# Results for films with (001) faces: surface energy, work function and mean nearest-neighbour distance

Each row gives surface energy, work function and mean nearest-neighbour distance for one of 7 films with (001) faces. The values come from LDA calculations in CP2K.

```
crystal,crystal structure,film,surface energy (J/m²),work function (eV),mean nearest-neighbour distance (Å)
GeSb(001),rock salt,8.6 Å,0.491,4.6,2.78
In2Ni3Bi2(001),C2/m,10.2 Å,0.960,4.5,2.53
LaC2(001),I4/mmm,19.6 Å,1.054,4.4,1.71
Al(001),fcc,8.1 Å,1.154,4.4,2.81
VO2(001),rutile,5.6 Å,1.563,5.1,1.76
ZrN(001),rock salt,13.8 Å,1.791,2.7,2.21
MnP(001),Pnma,5.8 Å,2.614,5.1,2.23
```

The surface energy does not follow the work function in any clear way in these data.